Young's modulus, mean nearest-neighbour distance, elastic constant C11 and elastic constant C33 of crystals of space group P3m1

I run MACE-MPA-0 calculations in MACE 0.3.16 for 10 crystals of space group P3m1, and the table shows the resulting Young's modulus, mean nearest-neighbour distance, elastic constant C11 and elastic constant C33.

```
crystal       Young's modulus (GPa)  mean nearest-neighbour distance (Å)  C11 (GPa)  C33 (GPa)
GaAuSe2                       21.30                                2.494       50.2         84
Mg6Te5Se                      34.33                                2.758       59.3         65
CaCd2SbP                      53.04                                2.830       73.1         68
Zn5HgSe3S3                    67.28                                2.428       97.8        112
MgCd3O4                       61.92                                2.134      115.3        147
CeYO3                         95.95                                2.330      194.3        144
Co5Ni2Si2Ge2                 161.41                                2.332      300.4        281
ZrHf2Nb3N6                   270.27                                2.226      407.7        380
V3CrMoN5                     322.32                                2.067      487.2        500
ZrNb2VN4                     396.72                                2.184      511.6        523
```

The mean nearest-neighbour distance ranges from 2.067 Å for V3CrMoN5 up to 2.830 Å for CaCd2SbP. As a rule, though not a strict one, a crystal with a higher elastic constant C33 has a smaller mean nearest-neighbour distance. Against this tendency, ZrHf2Nb3N6 has a higher elastic constant C33 than MgCd3O4 (380 GPa against 147 GPa) and yet a larger mean nearest-neighbour distance (2.226 Å against 2.134 Å).